The table below lists the calculated mean nearest-neighbour distance and maximum zone-centre phonon frequency without LO shift of 13 crystals that contain lead, obtained with PET-MAD-S 1.6 in UPET. Mean atomic masses need no calculation of this kind, since they follow from the formula.

| crystal | mean nearest-neighbour distance (Å) | mean atomic mass (u) | max. phonon at Γ, no LO shift (cm⁻¹) |
|---|---|---|---|
| CdPb2S3 (P-3m1) | 2.89 | 103.8 | 260.9 |
| K2PbIF6 (Fm-3m) | 2.45 | 52.6 | 477.7 |
| MgPb2F6 (P-3m1) | 2.27 | 61.4 | 534.2 |
| CdPbTe2 (P-4m2) | 2.93 | 143.7 | 128.7 |
| MgPbF4 (Pmn2_1) | 2.11 | 51.2 | 492.0 |
| Mg2Pb3SeS4 (Imm2) | 2.75 | 87.7 | 306.4 |
| Ca2Si3Pb3 (P-4m2) | 3.15 | 98.3 | 212.5 |
| CdPbTeSe (R3m) | 2.99 | 131.5 | 135.0 |
| Ge7Pb (Pmm2) | 2.50 | 89.5 | 273.9 |
| HfPbO3 (cubic perovskite) | 2.24 | 86.7 | 573.2 |
| Li2PbF6 (P321) | 2.00 | 37.2 | 535.7 |
| Pb5Br8Cl2 (P4/n) | 3.06 | 116.4 | 190.6 |
| SnPbSe2 (R-3m) | 3.04 | 121.0 | 136.3 |

Mean atomic mass and maximum zone-centre phonon frequency without LO shift tend to move in opposite directions here, a higher mean atomic mass mostly coming with a lower maximum zone-centre phonon frequency without LO shift. Against the tendency, HfPbO3 combines a higher mean atomic mass than MgPbF4 (86.7 u against 51.2 u) with a maximum zone-centre phonon frequency without LO shift that is higher (573.2 cm⁻¹ against 492.0 cm⁻¹). Reading down the column, HfPbO3 has the highest maximum zone-centre phonon frequency without LO shift, 573.2 cm⁻¹, and CdPbTe2 the lowest, 128.7 cm⁻¹. For Mg2Pb3SeS4 the mean atomic mass is 87.7 u, for HfPbO3 it is 86.7 u, nearly equal. Their maximum zone-centre phonon frequency without LO shift, however, is 306.4 cm⁻¹ and 573.2 cm⁻¹ respectively. Averaged over the 4 crystals that contain fluorine, the maximum zone-centre phonon frequency without LO shift comes to 509.9 cm⁻¹, compared with 246.4 cm⁻¹ for the rest.

Calculations of this kind do not show whether all of these crystals can be made, and some of them exist only on paper.